For 16 crystals of three elements, we calculated the minimum direct gaps using r2SCAN as implemented in VASP, and the results are collected here. Before the calculations, the structures were relaxed using PBEsol. The mean atomic mass comes from the formula alone and needs no calculation.

| crystal | structure | minimum direct gap (eV) | mean atomic mass (u) |
|---|---|---|---|
| CaMg2Bi2 | P-3m1 | 1.2 | 101.33 |
| InAlN2 | R3m | 1.2 | 42.45 |
| ZnSiAs2 | I-42d | 1.4 | 60.83 |
| Hf2TiO6 | I4/mmm | 1.9 | 55.65 |
| TiGeO4 | P-42_1m | 2.0 | 30.75 |
| WSi3O8 | C2 | 2.0 | 33.01 |
| HfTi2O6 | P-3m1 | 2.1 | 41.14 |
| Hf3SnO8 | Pmmm | 2.6 | 65.18 |
| SiSnC2 | P6_3mc | 2.7 | 42.70 |
| NaHSe | Pbcm | 3.0 | 34.32 |
| HfSnO4 | P2/c | 4.1 | 60.20 |
| ZrGeO4 | I4_1/a | 4.6 | 37.98 |
| Si3GeO8 | Cmmm | 4.7 | 23.74 |
| ZnAl2O4 | spinel | 4.7 | 26.19 |
| ZrSi3O8 | P3m1 | 5.1 | 25.29 |
| NaPN2 | I-42d | 5.5 | 20.49 |

The minimum direct gap and the mean atomic mass broadly move in opposite directions: where the minimum direct gap is larger, the mean atomic mass is mostly lower. For HfSnO4 and TiGeO4 the pattern is reversed: HfSnO4 leads in minimum direct gap (4.1 eV against 2.0 eV), yet its mean atomic mass is higher (60.20 u against 30.75 u). We see the same departure for Hf3SnO8 compared with InAlN2. The minimum direct gap is larger for Hf3SnO8 (2.6 eV against 1.2 eV), yet the mean atomic mass is higher for Hf3SnO8 (65.18 u against 42.45 u).